## The energy above the bulk, mean nearest-neighbour distance and layer spacing of sheets that contain niobium

Each of the 9 sheets that contain niobium in this table comes with its energy above the bulk, mean nearest-neighbour distance and layer spacing, as calculated with PBE+D3(BJ) in the unnamed plane-wave code.

```
crystal         form  energy above the bulk (J/m²)  mean nearest-neighbour distance (Å)  layer spacing (Å)
NbS2        2 layers                         0.622                               2.4684             5.8034
NbWSe2S2    4 layers                         0.703                               2.4612             6.0426
NbReMoS6    3 layers                         0.556                               2.3997             6.0393
NbWSe4      3 layers                         0.655                               2.5457             6.2490
NbCoTe2     2 layers                         0.676                               2.5350             7.1169
NbO2        3 layers                         0.476                               2.0761             4.8838
TaNbWS6     2 layers                         0.595                               2.4371             5.9508
Nb2W3Se5S5  2 layers                         0.575                               2.4650             6.1265
Nb2O5       2 layers                         0.552                               1.8405             7.1060
```

Of all the crystals here, NbWSe2S2 has the highest energy above the bulk (0.703 J/m²) and NbO2 the lowest (0.476 J/m²). There is a clear tendency here for a larger mean nearest-neighbour distance to come with a higher energy above the bulk. The trend does not hold for NbS2 and NbWSe2S2. With 2.4684 Å against 2.4612 Å, NbS2 is the one whose mean nearest-neighbour distance is larger, but its energy above the bulk is lower (0.622 J/m² against 0.703 J/m²).